# Notes on mean nearest-neighbour distance and density of states at the Fermi level in crystals that contain mercury

The table lists mean nearest-neighbour distance and density of states at the Fermi level for 8 crystals that contain mercury, all calculated with PBEsol in the unnamed plane-wave code.

```
crystal             mean nearest-neighbour distance (Å)  DOS at the Fermi level (states/eV per atom)
HgPb2H6 (I4/mmm)                                 2.0953                                          0.2
Ba2FeHgS4 (P4/mmm)                               2.5146                                          0.3
Zn2HgSn (Cm)                                     2.6965                                          0.3
Ga2HgSn (Cm)                                     2.7573                                          0.4
Al2HgSn (Cm)                                     2.8140                                          0.4
Ti3Hg (Cu3Au type)                               2.8834                                          1.1
AgAuHg2 (Pmm2)                                   2.9324                                          0.3
HgSnPb2 (Cm)                                     3.1924                                          0.5
```

- Ti3Hg has the highest density of states at the Fermi level, at 1.1 states/eV per atom. HgPb2H6 has the lowest, at 0.2 states/eV per atom.
- Where the density of states at the Fermi level is higher, the mean nearest-neighbour distance tends to be larger as well.
- Ga2HgSn goes against this: its density of states at the Fermi level is higher than that of AgAuHg2 (0.4 states/eV per atom against 0.3 states/eV per atom), yet its mean nearest-neighbour distance of 2.7573 Å is smaller than the 2.9324 Å of AgAuHg2.